Table of mean nearest-neighbour distance and maximum atomic spin moment for crystals of two elements

The table lists the mean nearest-neighbour distance and maximum atomic spin moment of 11 crystals of two elements, calculated with SCAN in VASP 6.6.1.

| crystal | structure | mean nearest-neighbour distance (Å) | max. spin moment of an atom (μB) |
|---|---|---|---|
| CuRh | WC type | 2.6147 | 0.485 |
| TiAl | WC type | 2.8323 | 0.530 |
| CoGe | CsCl type | 2.5035 | 0.990 |
| CoW | WC type | 2.6110 | 1.065 |
| VPt3 | Cu3Au type | 2.7256 | 1.653 |
| Co3Rh | P-6m2 | 2.4720 | 1.960 |
| CoPt | R-3m | 2.6215 | 2.027 |
| PrCd3 | Fm-3m | 3.1378 | 2.159 |
| PrMg3 | Fm-3m | 3.2191 | 2.199 |
| FeCo | Cmmm | 2.4396 | 2.781 |
| FeCo | CsCl type | 2.4427 | 2.987 |

Of all entries, FeCo (CsCl type) has the largest maximum atomic spin moment (2.987 μB) and CuRh the smallest (0.485 μB). The mean nearest-neighbour distance and the maximum atomic spin moment show no clear relation in this table. Co3Rh and FeCo (CsCl type) show that a similar mean nearest-neighbour distance need not mean a similar maximum atomic spin moment. The mean nearest-neighbour distances are 2.4720 Å and 2.4427 Å, the maximum atomic spin moments 1.960 μB and 2.987 μB.